**Computed formation energy, Debye temperature, Poisson's ratio and volume per atom for crystals that contain selenium**

The table below gives the formation energy, Debye temperature, Poisson's ratio and volume per atom for 9 crystals that contain selenium, all of them calculated with MACE-MPA-0 in MACE.

| crystal | formation energy (eV/atom) | elastic Debye temperature (K) | Poisson's ratio | volume per atom (Å³) |
|---|---|---|---|---|
| Mg8TeSe3S4 (P3m1) | -1.270 | 276.86 | 0.350 | 26.0 |
| Mg2CdSe2S (Cmc2_1) | -1.082 | 236.47 | 0.344 | 26.8 |
| Cd2TeSe (P-4m2) | -0.548 | 159.56 | 0.343 | 33.3 |
| PdSnSe (P2_13) | -0.485 | 217.14 | 0.338 | 21.9 |
| RbOs2Se6 (Fd-3m) | -0.115 | 173.94 | 0.319 | 28.0 |
| Zn2TeSe (P2) | -0.426 | 246.36 | 0.302 | 24.0 |
| Mg3Zn2Se5 (Immm) | -0.909 | 328.77 | 0.268 | 20.2 |
| BiSb3Te4Se2 (Cm) | -0.221 | 130.93 | 0.264 | 33.5 |
| Mg6ZnSe7 (R-3m) | -1.124 | 353.68 | 0.248 | 20.6 |

The Debye temperature ranges from 130.93 K for BiSb3Te4Se2 to 353.68 K for Mg6ZnSe7. On the whole, the volume per atom falls as the Debye temperature rises: where the Debye temperature is higher, the volume per atom is mostly smaller.

This does not hold for Mg8TeSe3S4 and PdSnSe. Although Mg8TeSe3S4 has the higher Debye temperature (276.86 K against 217.14 K), its volume per atom (26.0 Å³) is larger than that of PdSnSe (21.9 Å³). The mean Debye temperature is 298.94 K among the 4 crystals that contain magnesium and 185.59 K among those that do not.